Each row gives the maximum gap near the Fermi level and outward shift of the neighbours of one of 15 point defects in crystals that contain zinc, as calculated with PBE in VASP.

```
crystal	crystal structure	defect	max. gap near the Fermi level (eV)	mean outward shift of neighbours (Å)
MgZn5O6	R3	O vacancy (site 3 of 4), cell of 23 atoms	1.35	-0.192
Mg2Zn2HgTe5	R3m	Mg-on-Te antisite (site 1 of 5), cell of 30 atoms	0.33	-0.019
Zn2SiGeN4	Pc	Si-on-Ge antisite, cell of 32 atoms	2.62	-0.100
ZnH2O2	–	O vacancy, sheet, cell of 34 atoms	2.37	-1.147
Zn2GeSnO6	R3	Zn-on-Ge antisite, cell of 40 atoms	1.26	0.122
ZnHgS2	P3m1	Hg vacancy (site 3 of 3), cell of 35 atoms	0.38	-0.200
Na2ZnS2	Ibam	S vacancy, cell of 29 atoms	1.61	-0.325
Zn5CdO6	Pmm2	O vacancy (site 1 of 4), cell of 23 atoms	0.72	-0.150
Zn2CdO3	P3m1	O vacancy (next to 3 Cd and 1 Zn), cell of 23 atoms	0.91	-0.144
ZnTe	zinc blende	Te vacancy, cell of 31 atoms	1.39	-0.087
ZnCdTe2	R3m	Te vacancy (next to 3 Cd and 1 Zn), cell of 27 atoms	1.17	-0.386
ZnGa2Te4	I-4	Ga-on-Zn antisite, cell of 35 atoms	0.82	0.030
MgZn2O3	P3m1	O vacancy (next to 4 Zn), +0.75% biaxial strain in the (0001) plane, cell of 23 atoms	1.69	-0.157
Mg3ZnO4	Cmmm	Mg vacancy (site 2 of 2), cell of 31 atoms	2.98	0.148
ZnCd3Se2S2	P3m1	Cd-on-Se antisite (next to 1 Cd and 3 Zn), cell of 32 atoms	0.88	0.165
```

Here outward shift of the neighbours and maximum gap near the Fermi level vary without a clear connection.